# Films that contain oxygen: ionisation energy, electron affinity and minimum direct gap

In this experiment the ionisation energy, electron affinity and minimum direct gap of 16 films that contain oxygen were computed with PBE+D3, and GPAW was used for all runs. The table collects the results. Structural relaxation was not part of these runs. It had been done before, with PBEsol.

| crystal | crystal structure | film | ionisation energy (eV) | electron affinity (eV) | minimum direct gap (eV) |
|---|---|---|---|---|---|
| Bi2SeO2(101) | I4/mmm | 11.1 Å | 4.57 | 3.2 | 1.5 |
| Li2AlGaO4(010) | C2/m | 4.3 Å | 5.25 | 3.2 | 2.0 |
| GaInO3(0001) | R-3 | 4.7 Å | 5.33 | 4.0 | 1.4 |
| Al3Cu2AgO6(100) | C2/m | 6.5 Å | 5.41 | 5.2 | 0.2 |
| Mg2ZnCdO4(11-20) | P3m1 | 8.3 Å | 5.66 | 4.1 | 1.6 |
| CeO2(111) | fluorite | 6.2 Å | 6.20 | 4.3 | 2.0 |
| Lu2O3(0001) | P-3m1 | 16.9 Å | 6.35 | 2.5 | 3.9 |
| SnSiO4(100) | Pmn2_1 | 8.9 Å | 6.38 | 5.8 | 0.6 |
| AgIO4(100) | I-42m | 7.8 Å | 6.41 | 6.0 | 0.5 |
| GeTe2O6(010) | P2_1/c | 13.8 Å | 6.44 | 4.0 | 2.4 |
| AlHO2(010) | Pnma | 7.1 Å | 6.50 | 2.5 | 4.0 |
| BiAsO4(001) | I4_1/a | 11.6 Å | 6.87 | 4.4 | 2.7 |
| BeO(001) | P4_2/mnm | 9.4 Å | 6.94 | 1.5 | 5.4 |
| Ga2O3(100) | C2/m | 17.9 Å | 7.02 | 4.7 | 2.3 |
| Sn3PbO8(100) | Cmmm | 6.8 Å | 7.52 | 6.5 | 1.0 |
| SiO2(0001) | P3_221 | 9.1 Å | 8.34 | 4.6 | 3.8 |

- Crystals with a larger electron affinity tend to have a smaller minimum direct gap.
- SiO2(0001) and Bi2SeO2(101) go against this tendency: SiO2(0001) has the larger electron affinity (4.6 eV against 3.2 eV), yet its minimum direct gap is larger, 3.8 eV against 1.5 eV.
- The largest electron affinity in this set belongs to Sn3PbO8(100) (6.5 eV) and the smallest to BeO(001) (1.5 eV).